Below you find the electron affinity, ionisation energy and minimum direct gap for 10 films that contain indium. The numbers are calculated values. We used PBEsol in GPAW 26.7.0. The geometry of each crystal was relaxed earlier, using PBE.

| crystal | crystal structure | film | electron affinity (eV) | ionisation energy (eV) | minimum direct gap (eV) |
|---|---|---|---|---|---|
| CsInI2(10-10) | P-3m1 | 9.0 Å | 2.7 | 5.232 | 2.60 |
| La2YSc3In3N9(010) | – | 7 Å, La at the surface | 2.3 | 3.425 | 1.40 |
| InCuSe2(110) | I-42d | 4.2 Å | 4.1 | 5.354 | 1.21 |
| GaIn4As5(100) | Imm2 | 8.6 Å | 4.0 | 4.879 | 0.90 |
| AlIn2As3(010) | Cc | 12.8 Å | 4.1 | 4.955 | 0.86 |
| InN(10-10) | wurtzite | 6.2 Å | 4.6 | 5.367 | 0.75 |
| Ga2InN3(010) | Imm2 | 20.0 Å | 5.2 | 5.890 | 0.73 |
| GaInN2(100) | Pmn2_1 | 5.1 Å | 4.8 | 5.363 | 0.54 |
| InAs(110) | zinc blende | 13.1 Å | 4.4 | 4.887 | 0.46 |
| InAuSb2(11-20) | R3m | 6.8 Å | 4.0 | 4.146 | 0.39 |

Compare the electron affinity with the ionisation energy. On the whole, a larger electron affinity comes with a higher ionisation energy. Take InAs(110) and CsInI2(10-10). The electron affinity of InAs(110) is larger, 4.4 eV against 2.7 eV. But its ionisation energy is lower, 4.887 eV against 5.232 eV.